This page collects the elastic constant C12 and Poisson's ratio of 20 crystals of two elements, as calculated with HSE06 in the unnamed code.

| crystal | structure | C12 (GPa) | Poisson's ratio |
|---|---|---|---|
| PtPb2 | fluorite | 59.3 | 0.39 |
| Ag3P | ReO3 type | 9.8 | 0.38 |
| TaPt2 | I4/mmm | 292.5 | 0.36 |
| In2Pd | antifluorite | 68.6 | 0.36 |
| Cu3N | ReO3 type | 54.4 | 0.34 |
| CoPt3 | Cu3Au type | 190.7 | 0.34 |
| Al2Co | antifluorite | 88.5 | 0.32 |
| MgO | wurtzite | 103.9 | 0.32 |
| CoGe2 | I4/mcm | 76.3 | 0.31 |
| Ta3Pd | Pm-3n | 115.6 | 0.30 |
| VMo7 | P4/mmm | 232.3 | 0.30 |
| Ta3Pt | Pm-3n | 126.7 | 0.29 |
| Na3P | ReO3 type | 0.7 | 0.29 |
| Mo3Ge | Pm-3n | 154.9 | 0.28 |
| Ta3Ir | Pm-3n | 126.4 | 0.27 |
| TiRh7 | Fm-3m | 197.2 | 0.25 |
| AlN | zinc blende | 164.5 | 0.25 |
| V2Al | I4/mmm | 134.3 | 0.24 |
| Co3Pt | Cu3Au type | 77.0 | 0.19 |
| Be2C | antifluorite | 13.3 | 0.08 |

The elastic constant C12 ranges from 0.7 GPa for Na3P up to 292.5 GPa for TaPt2. We see no consistent pattern between the Poisson's ratio and the elastic constant C12 among these entries.